## Table: substitution energy, change in volume per atom and distance to the site's neighbours of point defects in crystals that contain indium

Here you find 10 point defects in crystals that contain indium, each with its substitution energy, change in volume per atom and distance to the site's neighbours. These numbers come from PBE calculations run in CP2K.

| crystal | crystal structure | defect | substitution energy (eV) | change in volume (%) | mean distance to neighbours (Å) |
|---|---|---|---|---|---|
| In3AsPN | P3m1 | S-doped, cell of 24 atoms | -2.62 | 4.6 | 2.743 |
| ScZnInO4 | R3m | Al-doped, cell of 28 atoms | -2.42 | -3.1 | 2.041 |
| Li2AlInS4 | I-4 | Ga-doped, cell of 32 atoms | -0.33 | -1.7 | 2.320 |
| GaInAs2 | P-4m2 | Mg-doped, cell of 32 atoms | 0.01 | -0.5 | 2.612 |
| GaInSb2 | P-4m2 | Zn-doped, cell of 32 atoms | 0.28 | -0.4 | 2.699 |
| AlInBAs3 | P3m1 | Cd-doped, cell of 24 atoms | 0.30 | -1.3 | 2.596 |
| In5As2P3 | R3m | Sb-doped, cell of 30 atoms | 0.47 | 1.5 | 2.809 |
| Al3InC3 | P-6m2 | Tl-doped, cell of 28 atoms | 0.54 | 0.4 | 2.190 |
| AlGa2InP4 | P-4m2 | N-doped, cell of 32 atoms | 0.67 | -3.6 | 2.068 |
| Al2GaInSb4 | Pm | Hg-doped, cell of 32 atoms | 0.86 | 0.8 | 2.828 |

Crystals with a larger distance to the site's neighbours mostly have a larger change in volume per atom as well. An exception: Mg-doped GaInAs2 has a distance to the site's neighbours of 2.612 Å and Tl-doped Al3InC3 one of 2.190 Å, so the distance to the site's neighbours of Mg-doped GaInAs2 is larger. Even so, the change in volume per atom of Mg-doped GaInAs2 (-0.5 %) is smaller than that of Tl-doped Al3InC3 (0.4 %). If you take only the 4 crystals that contain arsenic, the mean distance to the site's neighbours is 2.690 Å, compared with 2.358 Å for the rest.

All defects here are neutral. Their energies refer to atoms exchanged with the pure elements.